## Ionisation energy and band gap for a set of films that contain zirconium

Using VASP with HSE06, the ionisation energy and band gap were calculated for 11 films that contain zirconium, and the table below gives the values. All calculations start from structures relaxed earlier with PBEsol.

\begin{tabular}{lrrrr}
\hline
crystal & crystal structure & film & ionisation energy (eV) & band gap (eV) \\
\hline
ZrTiO4(100) & Pmn2\_1 & 7.8 Å & 8.42 & 5.47 \\
ZrHfO4(010) & P2\_1/m & 7.1 Å & 6.86 & 5.11 \\
ZrO2(100) & P4\_2/nmc & 9.0 Å & 6.04 & 4.50 \\
ZrGeO4(100) & I-4m2 & 5.7 Å & 7.50 & 4.31 \\
ZrSO(001) & P2\_13 & 11.4 Å & 5.34 & 2.95 \\
Zr3S2O4(001) & – & 8 Å, S at the surface & 7.26 & 2.45 \\
ZrTiS4(010) & P2\_1/m & 5.5 Å & 6.65 & 1.26 \\
ZrHfSe4(100) & I-4m2 & 7.9 Å & 5.88 & 1.09 \\
ThZrAg2P2O2(100) & – & 8 Å, Zr at the surface & 4.15 & 0.67 \\
ZrSe2(100) & P2\_1/c & 6.4 Å & 5.38 & 0.47 \\
ZrPtSn2Te8(110) & – & 11 Å, Zr at the surface & 5.16 & 0.43 \\
\hline
\end{tabular}

A tendency can be seen for the band gap to be larger in crystals whose ionisation energy is higher. For Zr3S2O4(001) and ZrO2(100) the tendency does not hold. With 7.26 eV, the ionisation energy of Zr3S2O4(001) is higher than the 6.04 eV of ZrO2(100), yet its band gap, 2.45 eV, is smaller than 4.50 eV. ZrSO(001) and ZrSe2(100) have nearly the same ionisation energy, 5.34 eV and 5.38 eV, but clearly different band gap, 2.95 eV and 0.47 eV.